Data set of crystals that contain nickel: maximum atomic spin moment and density of states near the Fermi level

Each row of the table is one of 11 crystals that contain nickel, and the columns give its maximum atomic spin moment and density of states near the Fermi level. The numbers were calculated in SIESTA with vdW-DF-cx. Before these calculations, all structures had been relaxed with PBEsol.

| crystal | structure | max. spin moment of an atom (μB) | DOS within 0.2 eV of the Fermi level (states/eV per atom) |
|---|---|---|---|
| NiPd3 | C2/c | 0.890 | 1.699 |
| Ni2Pt | P2/m | 0.747 | 1.620 |
| CoNiRu | P3m1 | 1.210 | 1.463 |
| CoNiPt2 | Cmmm | 1.785 | 1.294 |
| Fe2NiRu2 | I4mm | 2.552 | 1.261 |
| FeCoNiPd | Pmm2 | 2.751 | 1.035 |
| HfFeCoNi | Pmm2 | 2.621 | 0.945 |
| TiFeCoNi | Pmm2 | 2.513 | 0.925 |
| Fe2NiPt2 | I4mm | 2.808 | 0.922 |
| Fe2Ni3PdPt2 | Pmm2 | 3.022 | 0.844 |
| FeNiB | Ima2 | 1.870 | 0.789 |

The density of states near the Fermi level ranges from 0.789 states/eV per atom for FeNiB to 1.699 states/eV per atom for NiPd3. Across the table, a larger maximum atomic spin moment tends to go with a lower density of states near the Fermi level. FeCoNiPd and FeNiB are an example where the tendency fails: the maximum atomic spin moment of FeCoNiPd is larger (2.751 μB against 1.870 μB), and still its density of states near the Fermi level, 1.035 states/eV per atom, is higher than the 0.789 states/eV per atom found for FeNiB. Averaging the density of states near the Fermi level over the 7 crystals that contain iron gives 0.960 states/eV per atom. The same average over the other crystals gives 1.519 states/eV per atom.